The table holds 14 crystals of space group P6_3/mmc. It lists their maximum atomic spin moments. VASP 6.6.1 was used to compute these with r2SCAN. A separate relaxation with PBE gave the crystal structures. The mean atomic mass does not come from the calculations. The formula fixes it.

\begin{tabular}{lrr}
\hline
crystal & mean atomic mass (u) & max. spin moment of an atom (μB) \\
\hline
GdHgPb & 188.3 & 6.9 \\
GdTlHg & 187.4 & 7.0 \\
GdCuPb & 142.7 & 6.9 \\
MnPtGe & 107.5 & 4.0 \\
MnGaPt & 106.6 & 4.0 \\
TaFe2 & 97.5 & 2.4 \\
HfFe2 & 96.7 & 2.4 \\
Co3Ir & 92.3 & 2.0 \\
LaCrGe3 & 81.8 & 2.3 \\
InCoNi & 77.5 & 1.5 \\
Co3Ag & 71.2 & 2.0 \\
Mn3Ge & 59.4 & 2.5 \\
MgVAs2 & 56.3 & 1.2 \\
TiCrN2 & 32.0 & 2.5 \\
\hline
\end{tabular}

Crystals with a larger maximum atomic spin moment mostly have a higher mean atomic mass as well. This is a tendency, not a strict rule. Compare TiCrN2 with Co3Ir. The maximum atomic spin moment is larger for TiCrN2, at 2.5 μB against 2.0 μB. The mean atomic mass of TiCrN2, 32.0 u, is nevertheless lower than that of Co3Ir, 92.3 u. Another exception follows from Mn3Ge and LaCrGe3. For Mn3Ge, the maximum atomic spin moment is 2.5 μB. For LaCrGe3, it is 2.3 μB. So Mn3Ge has the larger maximum atomic spin moment. The mean atomic mass of Mn3Ge, however, is lower: 59.4 u against 81.8 u.